## Computed values: maximum zone-centre phonon frequency without LO shift, minimum optical phonon frequency, lattice parameter a and formation energy of crystals of the Cu3Au type

Each row is one of 16 crystals of the Cu3Au type. The maximum zone-centre phonon frequency without LO shift, minimum optical phonon frequency, lattice parameter a and formation energy come from calculations with MACE-MPA-0. The program was MACE.

```
crystal	max. phonon at Γ, no LO shift (cm⁻¹)	min. optical phonon at Γ (cm⁻¹)	a (Å)	formation energy (eV/atom)
MgTi3	269.18	103.60	4.1511	0.1602
AlIn3	137.97	56.42	4.6165	0.1165
Ti3Ag	191.59	134.96	4.0909	0.0940
AuPt3	163.15	97.23	4.0101	0.0711
Ti3Cu	226.46	128.37	3.9659	0.0167
Cu3Si	258.83	131.11	3.6370	-0.0497
AuPd3	182.66	114.64	4.0053	-0.0548
MnNi3	263.79	192.20	3.5770	-0.1312
Cu3Pt	214.27	126.09	3.7306	-0.1389
Ti3Au	161.30	98.82	4.0675	-0.2330
La3In	86.60	40.30	5.0758	-0.3103
Ni3Si	299.83	166.50	3.5057	-0.4426
NbPt3	146.34	87.18	3.9984	-0.4980
TaRh3	203.46	114.09	3.9031	-0.6099
TiPd3	215.37	146.23	3.9258	-0.6408
ScPd3	193.33	124.22	4.0339	-0.8506
```

The minimum optical phonon frequency ranges from 40.30 cm⁻¹ for La3In to 192.20 cm⁻¹ for MnNi3. Here minimum optical phonon frequency and maximum zone-centre phonon frequency without LO shift mostly rise together. A higher minimum optical phonon frequency usually comes with a higher maximum zone-centre phonon frequency without LO shift.

Ti3Ag and MgTi3 break the pattern. With 134.96 cm⁻¹ against 103.60 cm⁻¹, Ti3Ag has the higher minimum optical phonon frequency. Its maximum zone-centre phonon frequency without LO shift of 191.59 cm⁻¹ is lower than the 269.18 cm⁻¹ of MgTi3. Here one element is replaced down its group: Ti3Cu 128.37 cm⁻¹, Ti3Ag 134.96 cm⁻¹, Ti3Au 98.82 cm⁻¹. The minimum optical phonon frequency shows no steady rise or fall.